Calculated maximum atomic spin moment, density and mean nearest-neighbour distance of crystals of three elements

I used VASP with LDA to calculate the maximum atomic spin moment, density and mean nearest-neighbour distance for 16 crystals of three elements. The table gives the values I obtained.

| crystal | max. spin moment of an atom (μB) | density (g/cm³) | mean nearest-neighbour distance (Å) |
|---|---|---|---|
| Li2MnO3 (C2/m) | 2.52 | 4.154 | 1.914 |
| Li2CrO3 (C2/m) | 1.65 | 4.042 | 1.915 |
| TiVO3 (R3c) | 1.03 | 5.093 | 1.951 |
| NbVO4 (P-4m2) | 1.63 | 6.050 | 1.956 |
| Ca3Fe2O6 (I4/mmm) | 2.15 | 4.481 | 1.966 |
| Hf3VO8 (Amm2) | 0.98 | 9.769 | 1.991 |
| CdCu2O4 (spinel) | 0.37 | 6.595 | 1.992 |
| Sr2MnO4 (I4/mmm) | 2.40 | 5.755 | 2.047 |
| Gd2CuO4 (I4/mmm) | 6.77 | 8.629 | 2.100 |
| VMnS4 (Cmmm) | 1.24 | 4.160 | 2.223 |
| NiMoSi (half-Heusler) | 0.63 | 7.282 | 2.383 |
| Fe3Co4Pt (I4/mmm) | 2.70 | 11.176 | 2.398 |
| CoNiCu2 (P4mm) | 1.42 | 9.703 | 2.413 |
| Fe2Co3Ag3 (P4mm) | 2.74 | 10.057 | 2.468 |
| Al2CoRh (P4/mmm) | 0.00 | 7.496 | 2.473 |
| AlFe2Re (Heusler) | 0.77 | 11.483 | 2.480 |

Of all the crystals in the table, Gd2CuO4 has the largest maximum atomic spin moment (6.77 μB) and Al2CoRh the smallest (0.00 μB). I could not find any clear relation between the maximum atomic spin moment and the mean nearest-neighbour distance in this table.